We calculated the mean nearest-neighbour distance, Debye temperature and elastic constant C44 of 10 crystals of space group P3m1 with MACE-MPA-0, using MACE, and collected the results in this table. The mean atomic mass column comes straight from the chemical formula, not from the calculations.

```
crystal,mean nearest-neighbour distance (Å),mean atomic mass (u),elastic Debye temperature (K),C44 (GPa)
HfTiN2,2.19,63.6,574,157.70
Zr5Hf3N8,2.28,69.0,564,120.79
Ga3SbAsP,2.46,72.8,281,27.96
GaAlAs2,2.48,61.6,320,26.44
CoNi2Ru,2.50,69.3,473,86.78
NiCu2Ir,2.54,94.5,346,57.84
CoCuAgIr,2.58,105.6,296,35.41
ZnCd2Se3,2.59,87.9,188,12.89
Ca2CdHgS4,2.64,65.2,154,3.81
TiAlAg,2.83,60.9,273,27.75
```

Crystals with a higher elastic constant C44 tend to have a higher Debye temperature as well. Ga3SbAsP and GaAlAs2 go against the trend. With 27.96 GPa against 26.44 GPa, Ga3SbAsP has the higher elastic constant C44, yet its Debye temperature of 281 K is lower than the 320 K of GaAlAs2. HfTiN2 comes out on top for elastic constant C44 with 157.70 GPa, while Ca2CdHgS4 sits at the bottom with 3.81 GPa.